For 17 crystals of space group P3m1 that contain nitrogen we calculated the minimum direct gap and effective hole mass with PBEsol in VASP 6.6.1, and the results are in the table below. The mean atomic mass is not a calculated result. It follows directly from the formula.

```
crystal	minimum direct gap (eV)	mean atomic mass (u)	hole mass (mₑ)
AlBAsN	0.4	31.68	0.3
MgGePN	1.8	35.48	0.3
Al2B2PN3	1.2	18.57	0.4
AlBPN	1.3	20.69	0.4
Sc3In4BN8	0.5	44.81	0.5
AlGa5N6	2.1	38.30	0.5
AlGaBN3	3.3	24.92	0.6
Sc2AlInN4	1.7	35.97	0.6
LaAlInN3	0.6	53.79	0.7
Sc2AlGa3N6	1.8	34.18	0.7
Al7InN8	1.4	25.98	0.8
YAlGa2N4	2.0	38.92	0.8
YScIn2N4	0.8	52.44	1.1
YGa4BN6	1.8	38.55	1.1
Y2AsN	1.3	66.69	1.3
LuCuNCl	2.1	71.99	2.0
Sc2AsN	1.0	44.71	2.8
```

Of all crystals in the table, AlGaBN3 has the largest minimum direct gap (3.3 eV) and AlBAsN the smallest minimum direct gap (0.4 eV). The effective hole mass and the minimum direct gap show no obvious trend against each other in this set. If we split the table, the 5 crystals that contain gallium average 2.2 eV in minimum direct gap, and the remaining ones 1.2 eV.